# Computed elastic constant C44 and shear modulus of crystals of space group P4/mmm

Here is a table of 14 crystals of space group P4/mmm with their elastic constant C44 and shear modulus, all calculated with LDA in VASP.

```
crystal,C44 (GPa),shear modulus (GPa)
IrRu,299.36,251.21
Mn2FeNi,233.35,177.97
Al2CoIr,144.49,127.97
Fe2CoNi,168.24,120.84
BaHf2PbO6,81.78,103.25
BaCaHf2O6,62.37,96.29
Ca2ZrSnO6,66.80,89.84
BaGaO2F,87.73,88.90
Ga2NiRu,96.24,87.83
Ba2ZrPbO6,76.36,86.50
Cd2SeS,31.72,36.89
K2TaNbSe6,22.00,31.92
CdAg,61.87,23.64
ZnHg,16.27,8.02
```

- The highest shear modulus in the table belongs to IrRu (251.21 GPa), and the lowest to ZnHg (8.02 GPa).
- Crystals with a higher elastic constant C44 tend to have a higher shear modulus as well, though this is a tendency rather than a strict rule.
- An example that does not fit is Ga2NiRu against BaCaHf2O6: 96.24 GPa against 62.37 GPa in elastic constant C44, but 87.83 GPa against 96.29 GPa in shear modulus, so the shear modulus of Ga2NiRu is lower.